This table covers 6 crystals of two elements. The estimated Vickers hardness and Debye temperature shown for each were computed with revPBE, and the runs were done in SIESTA 5.4.2.

| crystal | structure | estimated Vickers hardness (GPa) | elastic Debye temperature (K) |
|---|---|---|---|
| SiC | zinc blende | 28 | 1154.9 |
| Ge3C | P-4m2 | 9 | 413.9 |
| InAs | zinc blende | 4 | 231.8 |
| SiC | P6_3mc | 28 | 1149.8 |
| SiGe3 | P-4m2 | 8 | 394.8 |
| GaAs | zinc blende | 6 | 322.7 |

Of all the crystals listed, SiC (zinc blende) has the highest Debye temperature (1154.9 K) and InAs the lowest (231.8 K). The estimated Vickers hardness and the Debye temperature tend to move in the same direction here, so crystals with a higher estimated Vickers hardness generally have a higher Debye temperature. Averaged over the 3 crystals that contain carbon, the Debye temperature is 906.2 K. For the rest of the table it is 316.4 K.